For 8 point defects in crystals that contain selenium, the defect formation energy and gap between filled and empty levels given here were calculated with r2SCAN, using GPAW 26.7.0.

| crystal | crystal structure | defect | defect formation energy (eV) | gap between filled and empty levels (eV) |
|---|---|---|---|---|
| Sn3TeSe2 | Immm | Se-on-Te antisite, cell of 30 atoms | −0.362 | 0.119 |
| MgZnSe2 | R-3m | H interstitial, cell of 29 atoms | 1.536 | 0.000 |
| WSeS | – | Se vacancy, sheet, cell of 35 atoms | 2.608 | 1.303 |
| Ga2Se3 | Cc | Ga interstitial, cell of 31 atoms | 3.984 | 0.000 |
| ZrSeS | Imma | Se vacancy, cell of 23 atoms | 3.096 | 0.000 |
| Cd2TeSe | C222 | Se vacancy (site 2 of 2), cell of 23 atoms | 3.197 | 1.252 |
| Sr2ZrCu2Se5 | C2/m | Cu vacancy, cell of 29 atoms | 0.564 | 0.000 |
| ZnCd2Se2S | I-4m2 | Se vacancy, cell of 29 atoms | 2.945 | 1.625 |

No consistent relation between the defect formation energy and the gap between filled and empty levels can be seen in these data. Separating the 3 crystals that contain sulfur from the others gives mean gap between filled and empty levels values of 0.976 eV and 0.274 eV respectively.

The defect energies are for neutral defects, with atoms exchanged with the pure elements.